The values in the table were obtained from SevenNet-l3i5 calculations in SevenNet and cover the maximum zone-centre phonon frequency without LO shift, density and minimum optical phonon frequency of 9 crystals of three elements.

| crystal | structure | max. phonon at Γ, no LO shift (cm⁻¹) | density (g/cm³) | min. optical phonon at Γ (cm⁻¹) |
|---|---|---|---|---|
| NbWMo2 | P2/m | 219 | 11.789 | 110.9 |
| Mn2Ni5Pt | P4/mmm | 253 | 10.324 | 105.1 |
| AuBiO3 | Ama2 | 616 | 9.738 | 46.7 |
| NiPdGe2 | Pmn2_1 | 241 | 8.523 | 75.0 |
| Mo4P2C | P-62m | 523 | 8.163 | 22.0 |
| Hf2GeN4 | P2_1/m | 788 | 7.721 | 75.2 |
| Sn5Te2S3 | R-3m | 209 | 5.660 | -79.6 |
| MgHgSe2 | P3m1 | 250 | 5.483 | 38.6 |
| TiSiO4 | C2 | 1139 | 2.025 | -27.4 |

The density ranged from 2.025 g/cm³ for TiSiO4 to 11.789 g/cm³ for NbWMo2, so these two crystals had the lowest and the highest density in the set. Crystals with a higher minimum optical phonon frequency mostly had a higher density as well. Comparing Hf2GeN4 with AuBiO3 went against the tendency: the minimum optical phonon frequency of Hf2GeN4 was higher (75.2 cm⁻¹ against 46.7 cm⁻¹), yet its density was lower (7.721 g/cm³ against 9.738 g/cm³). The phonon frequencies were tabulated with imaginary modes given a negative sign. Where one appeared, we concluded that the structure was not stable as it stood.